## Effective electron mass and electronic permittivity in crystals that contain sulfur

For 6 crystals that contain sulfur I computed the effective electron mass and electronic permittivity using HLE16 as implemented in VASP 6.6.1. The values are collected below. The geometries come from an earlier relaxation with r2SCAN. The mean atomic mass is not a result of the calculations. It follows directly from the formula.

| crystal | electron mass (mₑ) | mean atomic mass (u) | electronic relative permittivity |
|---|---|---|---|
| Mg6Se5S (P-62m) | 0.20 | 47.73 | 5.3 |
| Zn3HgSeS3 (P3m1) | 0.25 | 71.49 | 5.1 |
| Mg6SeS5 (P-62m) | 0.26 | 32.09 | 4.7 |
| Zn3CdSeS3 (P3m1) | 0.26 | 60.46 | 4.5 |
| Mg2GaAuS4 (I-42m) | 0.31 | 55.44 | 4.4 |
| Mg2GaAgS4 (I-42m) | 0.38 | 44.31 | 3.9 |

In this set the effective electron mass is smallest for Mg6Se5S (0.20 mₑ) and largest for Mg2GaAgS4 (0.38 mₑ). As a rule, a larger effective electron mass goes with a lower electronic permittivity in this table.